Below you will find 12 crystals of space group I4/m, together with their formation energy, elastic constant C33 and bulk modulus. These numbers were calculated using the unnamed plane-wave code and r2SCAN. Bear in mind that the mean atomic mass needs no calculation of this kind, since it comes straight from the formula.

| crystal | mean atomic mass (u) | formation energy (eV/atom) | C33 (GPa) | bulk modulus (GPa) |
|---|---|---|---|---|
| Sr2LiRuO6 | 38 | −2.076 | 125.06 | 100.1 |
| TaPt4 | 192 | −0.593 | 373.96 | 275.7 |
| Sn4S5 | 71 | −0.405 | 107.01 | 51.0 |
| Hf5Se4 | 134 | −1.060 | 172.40 | 94.6 |
| Nb5Se4 | 87 | −0.802 | 204.55 | 120.9 |
| Ni4W | 84 | −0.062 | 346.16 | 262.1 |
| Zr5Se4 | 86 | −1.289 | 149.89 | 83.7 |
| Ba2AgSbO6 | 60 | −1.904 | 122.87 | 112.6 |
| Au4W | 194 | 0.450 | 209.14 | 188.7 |
| Co4W | 84 | 0.112 | 275.74 | 243.2 |
| TaAg4 | 122 | 0.410 | 165.80 | 136.4 |
| Ti5Se4 | 62 | −1.186 | 167.24 | 90.1 |

Of the crystals in the table, TaPt4 has the highest elastic constant C33, at 373.96 GPa, and Sn4S5 has the lowest, at 107.01 GPa. There is a tendency here: the higher the bulk modulus, the higher the elastic constant C33. It does not hold for every pair.

Compared with Ti5Se4, Ba2AgSbO6 has the higher bulk modulus (112.6 GPa against 90.1 GPa), yet its elastic constant C33 of 122.87 GPa is lower than the 167.24 GPa of Ti5Se4. The mean elastic constant C33 is 277.01 GPa for the 3 crystals that contain tungsten, and 176.53 GPa for those that do not.